For 13 crystals that contain sodium, I give the effective hole masses below. These are calculated values, obtained with PBEsol as implemented in SIESTA. Structures had been relaxed with PBE prior to these runs. Mean atomic masses come from the chemical formulas and are not part of the computed results.

| crystal | structure | mean atomic mass (u) | hole mass (mₑ) |
|---|---|---|---|
| NaMn2InTe4 | I-42m | 94.8 | 1.384 |
| Na4Au2SbAs | Amm2 | 85.3 | 0.272 |
| NaLaHf2O6 | Amm2 | 61.5 | 1.415 |
| NaTa2Ag3Sb2O12 | R3 | 57.2 | 2.403 |
| NaSn2BiO6 | P4mm | 56.5 | 1.957 |
| NaReS4 | I4_1/amd | 56.2 | 0.640 |
| Na3Ta2AgSb2O12 | R3 | 48.7 | 2.198 |
| NaLaZr2O6 | I-42m | 44.0 | 1.248 |
| Na2TaNbO6 | C2 | 41.6 | 2.381 |
| Na2SrSnO4 | P-6m2 | 39.5 | 2.846 |
| NaLiNb2O6 | R3 | 31.2 | 2.815 |
| NaNb2HO6 | R3 | 30.6 | 2.192 |
| Na2GaCoO4 | P-3m1 | 29.8 | 7.045 |

Of all entries, Na2GaCoO4 shows the largest effective hole mass, 7.045 mₑ. At the other end is Na4Au2SbAs, with 0.272 mₑ. Crystals with a larger effective hole mass mostly have a lower mean atomic mass, though not in every case. Compare NaTa2Ag3Sb2O12 with NaLaZr2O6: NaTa2Ag3Sb2O12 has the larger effective hole mass (2.403 mₑ versus 1.248 mₑ), but a mean atomic mass (57.2 u) that is higher than that of NaLaZr2O6 (44.0 u). A second exception: NaLaHf2O6 has the larger effective hole mass (1.415 mₑ against 0.640 mₑ for NaReS4), yet its mean atomic mass is higher (61.5 u against 56.2 u). Mean effective hole mass: 2.650 mₑ for the 10 crystals that contain oxygen, 0.765 mₑ for all others.